Crystals that contain selenium compared by band gaps

VASP calculations with MVS gave the band gaps of the 7 crystals that contain selenium in the table. Structures were relaxed beforehand with PBEsol. The mean atomic mass is taken from the formula, not computed.

| crystal | mean atomic mass (u) | band gap (eV) |
|---|---|---|
| TaVSe5 (P-1) | 89.5 | 0.00 |
| BiTeSe (C2/m) | 138.5 | 0.00 |
| ZnCu2GeSe4 (I-42m) | 72.6 | 0.67 |
| Zn2Cu4SiGeSe8 (Amm2) | 69.8 | 0.79 |
| SbTeSe (C2/m) | 109.4 | 0.81 |
| BiSbTe2Se2 (Cm) | 124.0 | 0.85 |
| BiSbTe2Se2 (C2/m) | 124.0 | 0.87 |

A plot of band gap against mean atomic mass for these crystals would show scatter rather than a trend. Crystals that contain antimony (3 in the table) average 0.84 eV in band gap, while the others average 0.36 eV. Calculations of this kind do not show whether all of these crystals can be made. Some exist only on paper.